## Table of static permittivity, formation energy, effective electron mass and shear modulus for crystals of space group P4/mmm that contain oxygen

The table lists the static permittivity, formation energy, effective electron mass and shear modulus of 8 crystals of space group P4/mmm that contain oxygen, calculated with PBEsol in VASP 6.6.1.

<table>
<tr><th>crystal</th><th>static relative permittivity</th><th>formation energy (eV/atom)</th><th>electron mass (mₑ)</th><th>shear modulus (GPa)</th></tr>
<tr><td>Li5AgSO2</td><td>8.71</td><td>-1.41</td><td>0.7</td><td>24.58</td></tr>
<tr><td>RbHf2AlO6</td><td>22.39</td><td>-2.99</td><td>0.5</td><td>86.21</td></tr>
<tr><td>RbHf2GaO6</td><td>23.66</td><td>-2.73</td><td>0.4</td><td>82.25</td></tr>
<tr><td>YBi2ClO4</td><td>24.46</td><td>-2.14</td><td>0.3</td><td>39.99</td></tr>
<tr><td>Ba2HfPbO6</td><td>38.59</td><td>-2.63</td><td>0.2</td><td>86.92</td></tr>
<tr><td>Ba3ZrHf2O9</td><td>49.11</td><td>-3.46</td><td>0.5</td><td>106.16</td></tr>
<tr><td>La2AlGaO6</td><td>62.22</td><td>-3.10</td><td>0.5</td><td>123.11</td></tr>
<tr><td>NaLaTi2O6</td><td>561.92</td><td>-3.17</td><td>0.6</td><td>99.21</td></tr>
</table>

There is a tendency for the static permittivity to be higher when the shear modulus is higher. The tendency does not hold for RbHf2AlO6 and YBi2ClO4. Although RbHf2AlO6 has a higher shear modulus (86.21 GPa against 39.99 GPa), its static permittivity of 22.39 is lower than the 24.46 of YBi2ClO4. NaLaTi2O6 has the highest static permittivity in the table, 561.92, and Li5AgSO2 has the lowest static permittivity, 8.71.